This table covers 7 crystals that contain sulfur. It gives their minimum direct gap, density and mean nearest-neighbour distance, calculated with rSCAN. The program was GPAW. The mean atomic mass is not a calculated result. It follows from the formula.

```
crystal           minimum direct gap (eV)  density (g/cm³)  mean atomic mass (u)  mean nearest-neighbour distance (Å)
Cu2PbS2 (I4/mmm)                      0.4            7.391                 79.68                               2.5444
Na2GeS3 (Cmc2_1)                      3.0            2.383                 35.80                               2.3940
MgSnPbS3 (P3m1)                       0.8            5.379                 74.40                               2.7926
Zn4SeS3 (P-43m)                       2.4            4.491                 54.58                               2.3485
CdZnS2 (P3m1)                         1.9            4.516                 60.48                               2.3821
CdHgS2 (P-4m2)                        0.7            6.084                 94.28                               2.5486
KInS2 (R-3m)                          2.7            3.797                 54.51                               2.7837
```

The minimum direct gap ranges from 0.4 eV for Cu2PbS2 to 3.0 eV for Na2GeS3. The order by minimum direct gap is the exact reverse of the order by density.